Computed outward shift of the neighbours, defect formation energy and maximum shift of a host atom for point defects in crystals that contain bismuth

The table lists the outward shift of the neighbours, defect formation energy and maximum shift of a host atom of 11 point defects in crystals that contain bismuth, calculated with PET-OMat-S+D3(BJ) in UPET 0.3.1.

| crystal | crystal structure | defect | mean outward shift of neighbours (Å) | defect formation energy (eV) | max. shift of a host atom (Å) |
|---|---|---|---|---|---|
| BiSbN2F2 | C2/c | Sb vacancy, cell of 23 atoms | 0.358 | 7.864 | 0.785 |
| Na3Bi | P6_3/mmc | Bi vacancy, cell of 23 atoms | 0.114 | 1.466 | 0.148 |
| BiSb3Te4Se2 | Cm | Bi-on-Se antisite (next to 1 Bi and 5 Sb), cell of 30 atoms | 0.076 | 1.528 | 0.205 |
| BiSb3Te5Se | Cm | Sb vacancy (site 3 of 3), cell of 29 atoms | 0.005 | 1.425 | 0.209 |
| GeSnBi4Te4Se4 | – | Sn-on-Bi antisite (site 2 of 4), sheet, cell of 28 atoms | −0.011 | −0.423 | 0.138 |
| Bi2SbTe3 | P3m1 | Bi vacancy (site 2 of 4), cell of 35 atoms | −0.017 | 1.172 | 0.184 |
| Al3GaBiSb3 | Pmm2 | Sb-on-Bi antisite, cell of 32 atoms | −0.058 | −0.516 | 0.058 |
| Bi2Te3 | – | Te vacancy (6-fold site), sheet, cell of 34 atoms | −0.068 | 1.912 | 0.177 |
| Bi2Sb2Te5Se | R3m | Bi vacancy (site 1 of 2), cell of 29 atoms | −0.069 | 2.001 | 0.211 |
| Bi4Te2Se | R-3m | Se vacancy, cell of 27 atoms | −0.134 | 1.932 | 0.172 |
| BiSb3Te6 | – | Te vacancy (site 4 of 6), sheet, cell of 19 atoms | −0.214 | 1.977 | 0.474 |

Among these crystals, the defect formation energy is highest for the Sb vacancy in BiSbN2F2 (7.864 eV) and lowest for the Sb-on-Bi antisite in Al3GaBiSb3 (−0.516 eV). The maximum shift of a host atom and the defect formation energy tend to rise together across the table. The Sb vacancy in BiSb3Te5Se has a larger maximum shift of a host atom than the Se vacancy in Bi4Te2Se, 0.209 Å against 0.172 Å. Its defect formation energy is nevertheless lower, 1.425 eV against 1.932 eV. Another exception concerns the Bi vacancy in Bi2SbTe3 and the Bi vacancy in Na3Bi. The maximum shift of a host atom of the Bi vacancy in Bi2SbTe3 is larger (0.184 Å against 0.148 Å), but its defect formation energy is lower (1.172 eV against 1.466 eV for the Bi vacancy in Na3Bi). All defects are neutral. Their energies refer to atoms exchanged with the pure elements.